Selenium-doped crystals that contain arsenic: calculated distance to the site's neighbours, maximum gap near the Fermi level and change in volume per atom

The table lists the distance to the site's neighbours, maximum gap near the Fermi level and change in volume per atom of 14 selenium-doped crystals that contain arsenic, calculated at the r2SCAN level with the unnamed plane-wave code.

| crystal | crystal structure | defect | mean distance to neighbours (Å) | max. gap near the Fermi level (eV) | change in volume (%) |
|---|---|---|---|---|---|
| Al2AsP | P3m1 | Se-doped, cell of 48 atoms | 2.54 | 1.345 | 0.2 |
| Ag3AsS4 | Pmn2_1 | Se-doped, cell of 32 atoms | 2.60 | 0.798 | 0.3 |
| Al2GaAs2P | Cm | Se-doped, cell of 36 atoms | 2.54 | 1.753 | 0.5 |
| InAs | zinc blende | Se-doped, cell of 32 atoms | 2.69 | 0.561 | 0.9 |
| AlInAsP | Pmm2 | Se-doped, cell of 32 atoms | 2.65 | 1.397 | 1.0 |
| Al2Ga2As3P | P-4m2 | Se-doped, cell of 32 atoms | 2.55 | 1.462 | 1.0 |
| AlGa2As2P | P3m1 | Se-doped, cell of 24 atoms | 2.55 | 1.364 | 1.1 |
| Ga7InAs8 | Cm | Se-doped, cell of 32 atoms | 2.60 | 0.581 | 1.1 |
| CdAs2 | I4_122 | Se-doped, cell of 24 atoms | 2.69 | 0.475 | 1.1 |
| ZnSnAs2 | I-42d | Se-doped, cell of 32 atoms | 2.65 | 0.233 | 1.2 |
| MgGeAs2 | I-42d | Se-doped, cell of 32 atoms | 2.63 | 0.552 | 1.6 |
| Ga5As4P | Imm2 | Se-doped, cell of 30 atoms | 2.56 | 0.942 | 1.6 |
| Ga3In4AsP6 | Cm | Se-doped, cell of 28 atoms | 2.65 | 1.044 | 2.0 |
| Mg2AsN3 | Cmc2_1 | Se-doped, cell of 48 atoms | 2.36 | 1.598 | 4.0 |

Of all entries, Se-doped Al2GaAs2P shows the largest maximum gap near the Fermi level, 1.753 eV, whereas the maximum gap near the Fermi level of Se-doped ZnSnAs2, 0.233 eV, is the smallest. The maximum gap near the Fermi level generally runs counter to the distance to the site's neighbours, being smaller in crystals whose distance to the site's neighbours is larger.

This tendency is not without exceptions. Although Se-doped AlInAsP has the larger distance to the site's neighbours (2.65 Å against 2.56 Å for Se-doped Ga5As4P), its maximum gap near the Fermi level of 1.397 eV is larger than that of Se-doped Ga5As4P, 0.942 eV. Crystals that contain aluminium, 5 in number, show a mean maximum gap near the Fermi level of 1.464 eV, whereas the others show a mean of 0.754 eV.